Effective electron mass and band gap of crystals that contain indium

The table gives the effective electron mass and band gap calculated for 7 crystals that contain indium. The calculations were performed with VASP at the PBEsol level. Unlike the other columns, the mean atomic mass is determined by the composition alone and was not calculated.

| crystal | structure | electron mass (mₑ) | band gap (eV) | mean atomic mass (u) |
|---|---|---|---|---|
| Ba2In2HgO6 | R-3m | 0.213 | 0.299 | 72.81 |
| Ga2In5P7 | R3m | 0.067 | 0.576 | 66.45 |
| KNaIn2Te4 | I422 | 0.234 | 0.738 | 100.27 |
| Al2In2As3P | Fmm2 | 0.075 | 0.850 | 67.42 |
| In2SnO5 | Pnma | 0.190 | 0.965 | 53.54 |
| Al5In2P7 | R3m | 0.349 | 1.028 | 41.53 |
| AlGaInP3 | Pc | 0.132 | 1.288 | 50.74 |

In most cases, the mean atomic mass is lower where the band gap is larger. A deviation is observed for KNaIn2Te4 compared with Ba2In2HgO6. Its band gap is larger (0.738 eV against 0.299 eV), but its mean atomic mass (100.27 u) is higher than that of Ba2In2HgO6 (72.81 u). For the 3 crystals that contain aluminium, the band gap averages 1.055 eV, against 0.644 eV for all other entries. The largest band gap in the table is found for AlGaInP3 (1.288 eV), and the smallest for Ba2In2HgO6 (0.299 eV).